Calculated band gap, formation energy and lattice parameter a for a set of crystals of space group I-4 that contain selenium

The table lists the band gap, formation energy and lattice parameter a of 12 crystals of space group I-4 that contain selenium, calculated at the HSE06 level with VASP 6.6.1. The mean atomic mass is not a computed quantity but follows directly from the chemical formula.

| crystal | mean atomic mass (u) | band gap (eV) | formation energy (eV/atom) | a (Å) |
|---|---|---|---|---|
| Cu2ZnSnSe4 | 78 | 0.901 | −0.533 | 5.731 |
| CuAgHgSiSe4 | 89 | 0.938 | −0.392 | 5.831 |
| CdCu2GeSe4 | 79 | 1.024 | −0.461 | 5.724 |
| AlCdCuHgSe4 | 90 | 1.210 | −0.671 | 5.885 |
| MgCu2GeSe4 | 67 | 1.423 | −0.625 | 5.675 |
| BeCu2GeSe4 | 66 | 1.558 | −0.516 | 5.536 |
| Cd4TeSeS2 | 90 | 1.674 | −0.691 | 6.122 |
| MgCuAgSiSe4 | 67 | 1.876 | −0.657 | 5.763 |
| Ga4Si2SeS | 56 | 1.918 | −0.310 | 5.618 |
| CaMgInAgSe4 | 75 | 2.312 | −1.109 | 6.308 |
| AlAg2BSe4 | 71 | 2.383 | −0.459 | 5.869 |
| Na2AlBSe4 | 50 | 3.701 | −0.873 | 6.444 |

In general, the lattice parameter a is smaller where the formation energy is higher, although the relation is not strict. This tendency is not without exceptions. Although CuAgHgSiSe4 has the higher formation energy (−0.392 eV/atom against −0.625 eV/atom for MgCu2GeSe4), its lattice parameter a of 5.831 Å is larger than that of MgCu2GeSe4, 5.675 Å. Separating the 7 crystals that contain copper from the rest gives mean lattice parameter a values of 5.735 Å and 6.072 Å, respectively. Of all entries, Na2AlBSe4 shows the largest lattice parameter a, 6.444 Å, whereas the lattice parameter a of BeCu2GeSe4, 5.536 Å, is the smallest.